Values of mean nearest-neighbour distance and density obtained for crystals of space group P-1 that contain oxygen

For 12 crystals of space group P-1 that contain oxygen, the mean nearest-neighbour distance and density were calculated with PET-OMat-S using UPET, and the results are given in the following table. The mean atomic mass did not come from the calculations. It was obtained directly from the formula of each crystal.

| crystal | mean nearest-neighbour distance (Å) | mean atomic mass (u) | density (g/cm³) |
|---|---|---|---|
| Li4GeO4 | 1.8632 | 18.3 | 2.99 |
| Na4SiO4 | 1.9638 | 20.4 | 2.57 |
| NaVH3O | 1.8617 | 15.5 | 2.35 |
| NaNbH3O | 1.9672 | 22.5 | 3.15 |
| Nb2Cu3O8 | 1.9230 | 38.8 | 5.32 |
| Ag2CO3 | 1.6118 | 46.0 | 5.22 |
| CuWO4 | 1.8905 | 51.9 | 7.29 |
| NaTaH3O | 1.9532 | 37.2 | 5.27 |
| Na2LiNi3O6 | 1.9927 | 27.1 | 4.62 |
| Ta2NiO6 | 1.8642 | 57.4 | 7.38 |
| CrCoPt2O4 | 1.9568 | 70.6 | 10.58 |
| WMoO6 | 1.8128 | 47.0 | 5.56 |

Across these crystals, the mean atomic mass varied without any evident pattern with respect to the mean nearest-neighbour distance. Along the series NaVH3O 1.8617 Å, NaNbH3O 1.9672 Å, NaTaH3O 1.9532 Å, steps down the group did not all move the mean nearest-neighbour distance in the same direction.